## Surface energy, electron affinity and ionisation energy of films with (11-20) faces

PBE calculations in the unnamed plane-wave code gave the surface energy, electron affinity and ionisation energy listed here for 8 films with (11-20) faces.

| crystal | crystal structure | film | surface energy (J/m²) | electron affinity (eV) | ionisation energy (eV) |
|---|---|---|---|---|---|
| PdPtF6(11-20) | R-3 | 10.5 Å | 0.37 | 7.8 | 7.92 |
| GaP(11-20) | wurtzite | 11.6 Å | 0.65 | 3.9 | 5.41 |
| In2AsP(11-20) | R3m | 8.6 Å | 0.49 | 4.1 | 5.07 |
| AlIn4Sb3N2(11-20) | R3m | 6.2 Å | 0.26 | 4.5 | 4.56 |
| InCuO2(11-20) | R3m | 5.2 Å | 0.64 | 4.5 | 4.53 |
| RbLuSO(11-20) | R3m | 7.4 Å | 0.21 | 1.8 | 4.23 |
| Li4CuAgSb2(11-20) | R3m | 11.5 Å | 0.47 | 3.4 | 3.56 |
| K2PtC2(11-20) | P-3m1 | 5.2 Å | 0.27 | 0.7 | 1.35 |

Crystals with a higher ionisation energy mostly have a larger electron affinity as well. GaP(11-20) goes against this: its ionisation energy is higher than that of InCuO2(11-20) (5.41 eV against 4.53 eV), yet its electron affinity is smaller (3.9 eV against 4.5 eV). The ionisation energy ranges from 1.35 eV for K2PtC2(11-20) to 7.92 eV for PdPtF6(11-20).